The Young's modulus, elastic constant C11, volume per atom and bulk modulus shown below were computed for 17 crystals of three elements using PBEsol in the unnamed plane-wave code.

| crystal | structure | Young's modulus (GPa) | C11 (GPa) | volume per atom (Å³) | bulk modulus (GPa) |
|---|---|---|---|---|---|
| ZrTaC2 | P-3m1 | 499.55 | 548 | 11.77 | 287 |
| LuTaN2 | P6_3/mmc | 474.65 | 529 | 11.35 | 278 |
| Ta3Al4C6 | R-3m | 366.28 | 438 | 11.10 | 233 |
| TaNbW2 | P4/mmm | 227.14 | 366 | 16.49 | 257 |
| GaRu3Ge2 | P6/mmm | 138.47 | 239 | 16.37 | 185 |
| CaB3C3 | R3m | 74.93 | 183 | 9.92 | 142 |
| InCuO2 | P6_3/mmc | 101.72 | 178 | 13.64 | 135 |
| Ti2Al5Mo | P4/mmm | 172.05 | 177 | 15.32 | 129 |
| Li7SbO6 | R3 | 142.48 | 159 | 9.23 | 93 |
| Al2CuAg | P3m1 | 83.66 | 147 | 14.97 | 108 |
| MgCdO2 | P3m1 | 79.15 | 139 | 13.96 | 107 |
| LiNi2Sn | Heusler | 81.73 | 131 | 12.95 | 126 |
| Ba3AlO5 | I4/mcm | 98.05 | 118 | 16.40 | 78 |
| Al2SbP | P3m1 | 87.46 | 116 | 24.50 | 66 |
| Zn2AsH | P4/mmm | 72.97 | 113 | 13.90 | 85 |
| Zn6Se5S | P3m1 | 75.82 | 107 | 21.83 | 67 |
| Mg3ZnAg2 | P6_3/mmc | 63.26 | 74 | 18.62 | 53 |

Crystals with a higher elastic constant C11 tend to have a higher Young's modulus as well. An example of an exception is provided by CaB3C3 and Ba3AlO5. The elastic constant C11 is higher for CaB3C3 (183 GPa) than for Ba3AlO5 (118 GPa), but the Young's modulus is lower for CaB3C3, at 74.93 GPa against 98.05 GPa. A second exception concerns MgCdO2 and Al2SbP. Although MgCdO2 has the higher elastic constant C11 (139 GPa against 116 GPa), its Young's modulus is lower than that of Al2SbP (79.15 GPa against 87.46 GPa). If we separate the 4 crystals that contain tantalum from the rest, their mean Young's modulus is 391.90 GPa, against 97.83 GPa for the others. In terms of Young's modulus, the table spans from Mg3ZnAg2, at 63.26 GPa, up to ZrTaC2, at 499.55 GPa.